# Formation energy and volume per atom for crystals that contain platinum

We start from a table of 7 crystals that contain platinum. For each one it gives the formation energy and volume per atom, as calculated with PBEsol in VASP.

| crystal | structure | formation energy (eV/atom) | volume per atom (Å³) |
|---|---|---|---|
| ZnPt | NiAs type | -0.2137 | 16.5 |
| Pd3PtSe8 | R-3 | -0.2863 | 19.3 |
| Pt6Si2Pb | P-62m | -0.3216 | 15.9 |
| HfPt6Si6 | P6/mmm | -0.4447 | 15.3 |
| NiPt3As8 | R-3 | -0.4738 | 17.3 |
| PtRhO4 | Cmmm | -0.7524 | 10.5 |
| ZnAl3Pd2Pt2 | Fmm2 | -0.8449 | 14.1 |

On the whole, a larger volume per atom goes with a higher formation energy in this table. A case that runs against it is NiPt3As8, whose volume per atom of 17.3 Å³ exceeds the 15.9 Å³ of Pt6Si2Pb, while its formation energy of -0.4738 eV/atom is lower than the value for Pt6Si2Pb, -0.3216 eV/atom. The largest volume per atom in the table is that of Pd3PtSe8, at 19.3 Å³. At the other end stands PtRhO4, with 10.5 Å³.